Minimum direct gap and effective electron mass for a set of crystals that contain aluminium

The table below lists the minimum direct gap and effective electron mass of 15 crystals that contain aluminium, as calculated with r2SCAN+rVV10 in VASP 6.6.1. The structural parameters on which these values rest were obtained in an earlier relaxation with r2SCAN. The mean atomic mass is included for reference. It is derived from the composition, not calculated.

| crystal | structure | minimum direct gap (eV) | electron mass (mₑ) | mean atomic mass (u) |
|---|---|---|---|---|
| AlBiO3 | P6_3/mmc | 2.0 | 0.28 | 57 |
| Lu2AlGaO6 | Cm | 3.8 | 0.37 | 54 |
| LaAl2BiO6 | P4/mmm | 3.7 | 0.43 | 50 |
| La2YAlO6 | C2/m | 4.7 | 1.15 | 49 |
| AlGaIn2O6 | Cm | 2.5 | 0.26 | 42 |
| ZnAlGaS4 | I-4 | 3.5 | 0.28 | 41 |
| Al4As2PN | Cm | 0.4 | 0.23 | 38 |
| Al2In2BN5 | I-4m2 | 1.4 | 0.21 | 36 |
| TaVAl2O8 | P2 | 2.1 | 3.19 | 34 |
| ScAlGa2N4 | Pm | 3.2 | 0.28 | 33 |
| Al4SeC2S | I-4 | 1.8 | 0.31 | 30 |
| Sc2AlGaO6 | Cm | 4.6 | 0.53 | 28 |
| YAl4N5 | I4/mmm | 1.1 | 0.25 | 27 |
| Al2O3 | R-3c | 7.1 | 0.39 | 20 |
| Al3B5N8 | P3m1 | 5.8 | 0.55 | 15 |

A tendency can be seen for the effective electron mass to be larger in those crystals whose minimum direct gap is larger. An exception is Lu2AlGaO6 compared with TaVAl2O8: its minimum direct gap is larger, 3.8 eV against 2.1 eV, yet its effective electron mass, 0.37 mₑ, is smaller than the 3.19 mₑ of TaVAl2O8. Among the crystals listed, Al2O3 has the largest minimum direct gap, at 7.1 eV, and Al4As2PN the smallest, at 0.4 eV. These results do not indicate whether every crystal listed can be prepared. Some of them have not been made and exist only in calculations.